Density and mean nearest-neighbour distance for a set of crystals that contain chlorine

We calculate the density and mean nearest-neighbour distance of 14 crystals that contain chlorine with MACE-MPA-0, using MACE 0.3.16, and collect the values in the table below.

| crystal | structure | density (g/cm³) | mean nearest-neighbour distance (Å) |
|---|---|---|---|
| LiCl | wurtzite | 1.6 | 2.4090 |
| MgZr2As3Cl | P4/mmm | 5.0 | 2.6733 |
| Sc2PCl3 | P4/mmm | 2.7 | 2.5667 |
| Rb5ICl4 | P4/mmm | 2.9 | 3.3709 |
| Sr2CN2Cl2 | C2/m | 3.1 | 2.1450 |
| NaCl | rock salt | 2.1 | 2.8568 |
| K2PtCl6 | Fm-3m | 3.2 | 2.6204 |
| SrCaBrCl3 | R3m | 3.0 | 2.9600 |
| BiSb3PClO4 | Cm | 6.1 | 2.2885 |
| CaLi6Cl8 | Fm-3m | 2.1 | 2.6350 |
| Bi4Se4ICl3 | Pm | 5.8 | 2.8572 |
| BaHCl | P4/nmm | 4.1 | 2.8699 |
| Rb4FeSbCl12 | P4/mmm | 2.8 | 2.5989 |
| CaCdAsCl | P-6m2 | 3.8 | 2.7118 |

Comparing the mean nearest-neighbour distance with the density, we see no consistent pattern in this table.